Calculations with RPBE, run in Quantum ESPRESSO, supplied the minimum direct gaps of the 6 crystals of space group P2_1/m collected in the table below. The crystal structures used here had previously been brought to equilibrium with PBEsol. One column stands apart: the mean atomic mass is read off the formula, not obtained from the calculations.

| crystal | minimum direct gap (eV) | mean atomic mass (u) |
|---|---|---|
| Si2CN4 | 2.49 | 17.7 |
| Si2GeN4 | 3.97 | 26.4 |
| Si2PbN4 | 1.06 | 45.6 |
| Rb2AgAsO4 | 1.76 | 52.2 |
| ZrHfO4 | 4.50 | 55.6 |
| Rb2AgSbO4 | 1.30 | 58.1 |

The mean atomic mass and the minimum direct gap show no clear connection in this table. The minimum direct gap spans a range from 1.06 eV for Si2PbN4 up to 4.50 eV for ZrHfO4.